### Calculated density and band gap for crystals that contain phosphorus

Listed below are 7 crystals that contain phosphorus with their density and band gap, as calculated with MS-B86bl in VASP.

```
crystal          density (g/cm³)  band gap (eV)
GaP (NiAs type)              5.0          0.000
In6SbP5 (P3m1)               4.8          0.000
GaP (WC type)                4.8          0.000
Al2BP3 (P3m1)                2.4          1.394
Al2InP3 (P3m1)               3.2          1.589
GaP (wurtzite)               4.0          1.646
Al2GaP3 (P3m1)               2.9          1.850
```

Crystals with a larger band gap tended to have a lower density. The tendency did not hold for GaP (wurtzite) and Al2BP3. With a larger band gap (1.646 eV against 1.394 eV), GaP (wurtzite) nevertheless had the higher density of the two (4.0 g/cm³ against 2.4 g/cm³). Taken separately, the 3 crystals that contain aluminium averaged 1.611 eV in band gap, while the others averaged 0.411 eV.